For 6 crystals of space group P2_1/c that contain sulfur, the lattice parameter a, formation energy and minimum direct gap were computed at the PBEsol level with the unnamed plane-wave code. The values are given in the table.

```
crystal  a (Å)  formation energy (eV/atom)  minimum direct gap (eV)
FeAsS    5.655                      -0.612                      0.9
BaSnS2   6.044                      -1.361                      1.7
SrSnS2   5.886                      -1.361                      1.1
HfS2     5.989                      -1.551                      1.1
ZrS2     6.045                      -1.583                      0.8
Li2SO4   8.486                      -1.987                      6.2
```

- The lattice parameter a ranged from 5.655 Å for FeAsS to 8.486 Å for Li2SO4.
- The data showed a general tendency for the formation energy to be lower where the lattice parameter a was larger.
- The comparison of BaSnS2 with HfS2 ran counter to this: a lattice parameter a of 6.044 Å against 5.989 Å came with a formation energy of -1.361 eV/atom against -1.551 eV/atom, so the formation energy of BaSnS2 was higher.